For 9 single layers, band gap and ionisation energy were computed at the PBE+D3 level using GPAW and are summarized in the table. Crystal structures were relaxed beforehand with r2SCAN+D3(BJ).

| crystal | band gap (eV) | ionisation energy (eV) |
|---|---|---|
| SnS2 | 1.65 | 6.79 |
| GaTeCl | 2.40 | 6.57 |
| AuBr | 2.21 | 5.06 |
| PbF4 | 2.87 | 10.52 |
| BiSbTe3 | 0.88 | 4.97 |
| CdCl2 | 4.01 | 7.95 |
| As2Se3 | 1.90 | 5.15 |
| BiSbTe2Se | 0.80 | 4.96 |
| Sb4Te3Se3 | 0.62 | 4.91 |

In most cases the ionisation energy is higher where the band gap is larger. AuBr deviates from this trend: its band gap (2.21 eV) exceeds that of SnS2 (1.65 eV), yet its ionisation energy (5.06 eV) is lower than that of SnS2 (6.79 eV). For the subset of 3 crystals that contain antimony, the mean band gap is 0.77 eV. For the remaining crystals it is 2.51 eV.